Below are the density of states near the Fermi level and density of 7 crystals of space group Fdd2, each obtained from a PBEsol calculation in VASP.

```
crystal   DOS within 0.2 eV of the Fermi level (states/eV per atom)  density (g/cm³)
Ba2AlPd2                                                        0.7            6.581
WSiGe                                                           0.4           11.125
Sr2AlPd2                                                        0.5            5.759
TaSiGe                                                          0.4           10.295
Ca2Pd2Ge                                                        0.3            5.790
Ca2AlPd2                                                        0.5            4.963
La2AlPd2                                                        0.8            7.643
```

Across these crystals, the density of states near the Fermi level does not follow the density in any clear way. Down the group, in the series Ca2AlPd2 4.963 g/cm³, Sr2AlPd2 5.759 g/cm³, Ba2AlPd2 6.581 g/cm³, the density increases step by step.